This data set lists the surface energy, work function and density of states near the Fermi level of 11 films with (001) faces, all calculated with PBE in VASP 6.6.1.

```
crystal,crystal structure,film,surface energy (J/m²),work function (eV),DOS within 0.2 eV of the Fermi level (states/eV per atom)
BaSi(001),Cmcm,10.4 Å,0.515,2.5,0.712
Mg(001),fcc,15.8 Å,0.732,3.6,0.540
NiSb2(001),Pnnm,11.7 Å,0.837,4.6,0.545
ZrSi2(001),Cmcm,9.2 Å,1.509,4.3,0.384
Cu4Pt(001),Immm,19.7 Å,1.634,4.4,0.394
TaC(001),rock salt,4.5 Å,1.704,3.3,0.378
NiSi(001),Pnma,8.5 Å,1.894,4.5,0.524
Nb(001),bcc,9.9 Å,2.315,3.6,1.039
Ta2VSi6(001),C222,13.0 Å,2.323,4.0,0.733
TiSi(001),Pnma,7.5 Å,2.424,4.1,1.065
V2B3(001),Cmcm,6.0 Å,3.655,4.8,0.483
```

The density of states near the Fermi level ranges from 0.378 states/eV per atom for TaC(001) to 1.065 states/eV per atom for TiSi(001). Knowing the surface energy of a crystal in this set does not tell you much about its density of states near the Fermi level. Although Nb(001) and Ta2VSi6(001) are almost equal in surface energy (2.315 J/m² against 2.323 J/m²), the density of states near the Fermi level of Nb(001) is 1.039 states/eV per atom and that of Ta2VSi6(001) is 0.733 states/eV per atom.